Listed here are 7 crystals that contain oxygen together with their density, band gap, Young's modulus and bulk modulus. The values were computed with r2SCAN+rVV10 in the unnamed code.

| crystal | structure | density (g/cm³) | band gap (eV) | Young's modulus (GPa) | bulk modulus (GPa) |
|---|---|---|---|---|---|
| MgBe3O4 | I-42m | 3.034 | 6.68 | 270.36 | 194.97 |
| MgTiO3 | R3c | 3.945 | 3.89 | 237.31 | 181.59 |
| CdSO4 | Pmn2_1 | 4.817 | 4.03 | 83.35 | 80.04 |
| ScAlIn2O6 | P-6m2 | 5.605 | 2.87 | 202.21 | 190.34 |
| LaBiI2O2 | P4mm | 6.908 | 1.92 | 47.43 | 34.00 |
| ZrTiSnPbO6 | R3m | 6.959 | 2.29 | 128.04 | 136.77 |
| Ba2TaAlO6 | Fm-3m | 7.647 | 4.14 | 274.78 | 183.36 |

Of all entries, MgBe3O4 has the largest band gap (6.68 eV) and LaBiI2O2 the smallest (1.92 eV). As a tendency, the crystals whose Young's modulus is higher also show a larger band gap. Against the tendency, ScAlIn2O6 shows a higher Young's modulus than CdSO4 (202.21 GPa against 83.35 GPa) together with a smaller band gap (2.87 eV against 4.03 eV). MgBe3O4 and Ba2TaAlO6 have nearly the same Young's modulus (270.36 GPa and 274.78 GPa) but clearly different values of band gap (6.68 eV and 4.14 eV).